For 7 crystals of space group R-3 we have calculated the effective electron mass, minimum direct gap and effective hole mass with mBJ, using VASP 6.6.1, and the results are collected in the following table. The structures used here are not relaxed with the present method but had been relaxed earlier with r2SCAN.

```
crystal    electron mass (mₑ)  minimum direct gap (eV)  hole mass (mₑ)
AlInSe3                  0.10                     1.22            0.64
La2TiSnO6                1.32                     1.52            0.72
AlInS3                   0.21                     2.72            0.84
CaHgC2O6                 1.10                     4.75            2.19
SiSn3O8                  0.25                     2.75            2.46
AlInO3                   0.37                     4.63            2.52
CaZnC2O6                 1.58                     7.08            2.72
```

On the whole, the effective hole mass is larger where the minimum direct gap is larger. This is a tendency, not a strict law. The tendency does not hold for CaHgC2O6 and SiSn3O8. Here the crystal with the larger minimum direct gap, CaHgC2O6 (4.75 eV against 2.75 eV), has the smaller effective hole mass: 2.19 mₑ against 2.46 mₑ. In minimum direct gap, AlInS3 and SiSn3O8 are almost alike, at 2.72 eV and 2.75 eV. In effective hole mass they are not: AlInS3 has 0.84 mₑ, SiSn3O8 has 2.46 mₑ. Consider the series AlInO3 4.63 eV, AlInS3 2.72 eV, AlInSe3 1.22 eV. One element is replaced by the next one down its group, and each time the minimum direct gap decreases.